### Change in volume per atom, substitution energy and distance to the site's neighbours of manganese-doped crystals

The change in volume per atom, substitution energy and distance to the site's neighbours shown here for 14 manganese-doped crystals were obtained by calculation, with PBEsol as the method and VASP 6.6.1 as the program.

```
crystal	crystal structure	defect	change in volume (%)	substitution energy (eV)	mean distance to neighbours (Å)
CrP	Pnma	Mn-doped, cell of 32 atoms	-0.328	-0.09	2.31
AlFeCo2	Heusler	Mn-doped, cell of 32 atoms	0.049	-0.06	2.45
CdS	rock salt	Mn-doped, cell of 32 atoms	-1.037	0.25	2.59
RbCuO	I4/mmm	Mn-doped, cell of 36 atoms	0.980	0.25	1.85
PtTe	NiAs type	Mn-doped, cell of 32 atoms	0.016	0.31	2.79
Cu2ZnSnSe4	I-42m	Mn-doped, cell of 32 atoms	1.592	0.33	2.47
TiNbAl3Co3	R-3m	Mn-doped, cell of 32 atoms	0.574	0.34	2.68
TiVSi2	Cmmm	Mn-doped, cell of 32 atoms	-0.452	0.35	2.62
Ti	fcc	Mn-doped, cell of 27 atoms	-1.128	0.40	2.84
NiCu2	fluorite	Mn-doped, cell of 24 atoms	1.611	0.54	2.42
Fe5Co3	Im-3m	Mn-doped, cell of 32 atoms	-0.169	0.59	2.42
MoSiGe	I4mm	Mn-doped, cell of 27 atoms	-1.112	0.99	2.62
Al4RhIr	P4/mmm	Mn-doped, cell of 24 atoms	-0.892	1.38	2.54
SiC	P6_3mc	Mn-doped, cell of 32 atoms	0.535	3.09	1.94
```

Of all the crystals listed, Mn-doped SiC has the highest substitution energy (3.09 eV) and Mn-doped CrP the lowest (-0.09 eV). If we set the change in volume per atom against the substitution energy, no clear pattern emerges for these crystals. The 3 crystals that contain silicon have a mean substitution energy of 1.48 eV, the others one of 0.39 eV.

We treat the defects as neutral, with energies for atoms exchanged with the pure elements.